# Crystals of three elements: band gaps

The table gives band gaps of 8 crystals of three elements. These are calculated values, obtained with PBEsol0 in the unnamed plane-wave code. The input structures had already been relaxed using PBE. Mean atomic mass comes from the chemical formula, not from the calculations.

| crystal | band gap (eV) | mean atomic mass (u) |
|---|---|---|
| TaVO5 (Pmn2_1) | 3.9 | 45 |
| WMoO6 (P4/mmm) | 1.8 | 47 |
| LiAu7O4 (C2/m) | 2.1 | 121 |
| SrCeO3 (P3m1) | 4.2 | 55 |
| Hf3SnO8 (P4/mmm) | 3.7 | 65 |
| Li2TiF6 (P4_2/mnm) | 7.4 | 20 |
| ZrTiO4 (Pc) | 5.2 | 34 |
| V2Cd2O7 (C2/m) | 4.6 | 40 |

The band gap ranges from 1.8 eV for WMoO6 to 7.4 eV for Li2TiF6. In most cases, a higher mean atomic mass goes with a smaller band gap. Hf3SnO8 and WMoO6 go against this. Hf3SnO8 has the higher mean atomic mass (65 u against 47 u), yet its band gap is larger: 3.7 eV against 1.8 eV.